Data set on crystals that contain indium: volume per atom and minimum direct gap

The table below lists the volume per atom and minimum direct gap of 13 crystals that contain indium, as calculated with rSCAN in VASP 6.6.1. The column of mean atomic mass is given for reference and follows from the formula alone.

```json
[
  {"crystal": "SrIn2Se4 (Cccm)", "volume per atom (Å³)": 29.775, "minimum direct gap (eV)": 2.275, "mean atomic mass (u)": 90.4},
  {"crystal": "AlInCu2O4 (P-3m1)", "volume per atom (Å³)": 11.739, "minimum direct gap (eV)": 1.830, "mean atomic mass (u)": 41.6},
  {"crystal": "Ga3InAs4 (Cm)", "volume per atom (Å³)": 24.196, "minimum direct gap (eV)": 0.393, "mean atomic mass (u)": 78.0},
  {"crystal": "In2AsP (Cm)", "volume per atom (Å³)": 27.030, "minimum direct gap (eV)": 0.498, "mean atomic mass (u)": 83.9},
  {"crystal": "ScGaIn2N4 (Pm)", "volume per atom (Å³)": 14.204, "minimum direct gap (eV)": 1.352, "mean atomic mass (u)": 50.0},
  {"crystal": "Al2GaInSb4 (R3m)", "volume per atom (Å³)": 30.774, "minimum direct gap (eV)": 0.357, "mean atomic mass (u)": 90.7},
  {"crystal": "GaInO3 (C2/m)", "volume per atom (Å³)": 11.539, "minimum direct gap (eV)": 2.106, "mean atomic mass (u)": 46.5},
  {"crystal": "In4As3P (Cm)", "volume per atom (Å³)": 27.741, "minimum direct gap (eV)": 0.256, "mean atomic mass (u)": 89.4},
  {"crystal": "AlInO3 (C2/m)", "volume per atom (Å³)": 10.829, "minimum direct gap (eV)": 2.870, "mean atomic mass (u)": 38.0},
  {"crystal": "AlIn2Sb3 (I-4m2)", "volume per atom (Å³)": 33.220, "minimum direct gap (eV)": 0.561, "mean atomic mass (u)": 103.7},
  {"crystal": "In2AsP (P-4m2)", "volume per atom (Å³)": 27.052, "minimum direct gap (eV)": 0.500, "mean atomic mass (u)": 83.9},
  {"crystal": "AlIn2Sb2As (I-4m2)", "volume per atom (Å³)": 30.978, "minimum direct gap (eV)": 0.410, "mean atomic mass (u)": 95.8},
  {"crystal": "YAlInN3 (Imm2)", "volume per atom (Å³)": 11.926, "minimum direct gap (eV)": 1.843, "mean atomic mass (u)": 45.5}
]
```

Of the crystals listed, AlIn2Sb3 has the largest volume per atom, 33.220 Å³, and AlInO3 has the smallest volume per atom, 10.829 Å³. When the crystals are compared in pairs, the one with the higher mean atomic mass usually also has the larger volume per atom. A counterexample is GaInO3, whose mean atomic mass (46.5 u) is higher than that of AlInCu2O4 (41.6 u) but whose volume per atom (11.539 Å³) is smaller than the value for AlInCu2O4 (11.739 Å³). The mean volume per atom is 11.369 Å³ among the 3 crystals that contain oxygen and 25.690 Å³ among those that do not.